The surface energy and mean nearest-neighbour distance below were calculated for 7 films with (111) faces with PET-MAD-S 1.6, using UPET.

| crystal | crystal structure | film | surface energy (J/m²) | mean nearest-neighbour distance (Å) |
|---|---|---|---|---|
| Ag(111) | fcc | 14.4 Å | 0.92 | 2.903 |
| SrF2(111) | fluorite | 6.7 Å | 0.45 | 2.470 |
| Rb2SbBr6(111) | Fm-3m | 6.1 Å | 0.09 | 2.880 |
| Ir(111) | fcc | 6.7 Å | 2.46 | 2.657 |
| Nb(111) | bcc | 4.8 Å | 2.62 | 2.542 |
| Al3Ag(111) | Cu3Au type | 18.8 Å | 0.85 | 2.817 |
| Sc(111) | fcc | 8.1 Å | 1.39 | 3.240 |

In this table, surface energy and mean nearest-neighbour distance show no clear relation. Of all entries, Sc(111) has the largest mean nearest-neighbour distance (3.240 Å) and SrF2(111) the smallest mean nearest-neighbour distance (2.470 Å).